**Computed densities of states near the Fermi level for a set of crystals of space group P4/mmm**

We calculated the densities of states near the Fermi level of 14 crystals of space group P4/mmm with PBEsol, using Quantum ESPRESSO, and collect the results in the table below. The mean atomic mass is determined by the composition and is therefore not an outcome of the calculations.

```
crystal    mean atomic mass (u)  DOS within 0.2 eV of the Fermi level (states/eV per atom)
WMoO6                     46.97                                                        0.1
Mn3NiN                    47.50                                                        0.9
AlGaNi6                   56.11                                                        0.9
Ba2LiSbO4                 58.42                                                        0.4
Co7Cu                     59.51                                                        1.1
TiMnPb2O6                 61.32                                                        0.2
Zr3HfN4                   63.52                                                        0.3
ScNbGa2                   69.33                                                        0.7
HfNbC2                    73.85                                                        0.3
HfVGe2                    93.67                                                        0.8
CuSn3                    104.92                                                        0.4
LiBi                     107.96                                                        0.3
FeAuPt2                  160.74                                                        1.0
GaTlBi2                  173.02                                                        0.5
```

The density of states near the Fermi level and the mean atomic mass vary largely independently of one another in the present data. Of all entries, the density of states near the Fermi level is highest for Co7Cu, at 1.1 states/eV per atom, and lowest for WMoO6, at 0.1 states/eV per atom. A mean density of states near the Fermi level of 0.2 states/eV per atom is found for the 3 crystals that contain oxygen, and one of 0.7 states/eV per atom for all others.